For 17 single layers that contain sulfur, the density of states near the Fermi level and mean nearest-neighbour distance were calculated at the PBEsol level in GPAW. The results are tabulated below.

| crystal | DOS within 0.2 eV of the Fermi level (states/eV per atom) | mean nearest-neighbour distance (Å) |
|---|---|---|
| HfSn2Te4SeS | 0.2 | 2.73 |
| Sn2TeSeS2 | 0.2 | 2.65 |
| NbWTe3S | 0.5 | 2.58 |
| TaNbTe2S2 | 0.8 | 2.55 |
| MoSnTe2S2 | 0.4 | 2.53 |
| GaHgSeS | 0.4 | 2.50 |
| ReTeS | 0.7 | 2.49 |
| Nb2SnS6 | 0.2 | 2.49 |
| TiSnTeS3 | 0.2 | 2.49 |
| Ge2Se3S | 0.3 | 2.48 |
| Nb3SeS5 | 0.8 | 2.47 |
| TaNbS4 | 0.7 | 2.46 |
| Pt2TeS | 0.6 | 2.45 |
| NbW2Se3S3 | 0.5 | 2.45 |
| Ti3Se2S4 | 0.2 | 2.42 |
| MoS2 | 0.4 | 2.39 |
| WSO6 | 0.2 | 1.71 |

The upper end of the mean nearest-neighbour distance range was 2.73 Å, for HfSn2Te4SeS. The lower end was 1.71 Å, for WSO6. The density of states near the Fermi level and the mean nearest-neighbour distance appeared unrelated for this set.